The following table summarises the outward shift of the neighbours and maximum shift of a host atom of 17 point defects in crystals that contain oxygen, each calculated with PBEsol as implemented in Quantum ESPRESSO.

| crystal | crystal structure | defect | mean outward shift of neighbours (Å) | max. shift of a host atom (Å) |
|---|---|---|---|---|
| ZrHf2TiO8 | Pm | Zr-on-Hf antisite (site 2 of 2), cell of 24 atoms | 0.01 | 0.01 |
| TaNbO5 | Pmc2_1 | Ta-on-Nb antisite, cell of 28 atoms | 0.00 | 0.02 |
| MgZnO2 | P3m1 | Zn-on-Mg antisite, cell of 36 atoms | 0.01 | 0.02 |
| KTaO3 | cubic perovskite | K vacancy, cell of 34 atoms | 0.03 | 0.03 |
| GaCuO2 | P6_3/mmc | Cu-on-Ga antisite, cell of 32 atoms | 0.03 | 0.05 |
| Ba2TiNbO6 | P4/mmm | O vacancy (next to 2 Nb), cell of 29 atoms | 0.04 | 0.05 |
| SnO2 | P4_2/mnm | O vacancy, cell of 23 atoms | −0.06 | 0.08 |
| Zr4O | Pm-3m | Zr vacancy (14-fold site), cell of 39 atoms | 0.00 | 0.08 |
| ZrHfO4 | P2_1/m | O vacancy (site 3 of 4), cell of 23 atoms | −0.04 | 0.10 |
| InGaZnO4 | R3m | Ga-on-In antisite, cell of 28 atoms | −0.12 | 0.12 |
| Ba2SrTi3O9 | Amm2 | O vacancy (site 5 of 5), cell of 29 atoms | 0.07 | 0.13 |
| GeSnO4 | Cmmm | Ge-on-Sn antisite, cell of 24 atoms | −0.10 | 0.13 |
| TiIrO4 | Cmmm | Ir vacancy, cell of 23 atoms | 0.17 | 0.26 |
| Sc2AlGaO6 | R3 | Al vacancy, cell of 39 atoms | 0.23 | 0.29 |
| LaYO3 | P3m1 | Y vacancy, cell of 29 atoms | 0.21 | 0.34 |
| GaInCu2O4 | P-3m1 | O vacancy (next to 1 Cu and 3 Ga), cell of 31 atoms | −0.13 | 0.44 |
| CsP2H5O8 | P-1 | O vacancy (site 8 of 8), cell of 31 atoms | −0.71 | 0.84 |

No clear trend links the outward shift of the neighbours to the maximum shift of a host atom in this table.